Here are 10 crystals of space group P-43m. The columns show mean nearest-neighbour distance, density and band gap. These are calculated values. The method is rev-vdW-DF2, and the program is CP2K.

```
crystal	mean nearest-neighbour distance (Å)	density (g/cm³)	band gap (eV)
Mg3Cd3As4	2.74	4.58	0.00
Ga3InSb4	2.73	5.30	0.00
Cd4Se3S	2.62	5.20	0.47
Ti4PdPt3Ge4	2.58	9.13	0.91
SiGe4Sn3	2.56	5.00	0.00
MgZn3Se4	2.50	4.56	1.28
Zn4Se3S	2.42	4.88	1.18
Al4AsP3	2.40	2.67	1.36
Zn4SeS3	2.37	4.35	1.59
Al4Sb3N	2.27	4.27	0.00
```

The mean nearest-neighbour distance tends to follow the density. Crystals whose density is higher mostly have a mean nearest-neighbour distance that is larger. An exception is Ti4PdPt3Ge4 compared with Mg3Cd3As4. Its density is higher: 9.13 g/cm³ versus 4.58 g/cm³. Its mean nearest-neighbour distance is smaller: 2.58 Å versus 2.74 Å.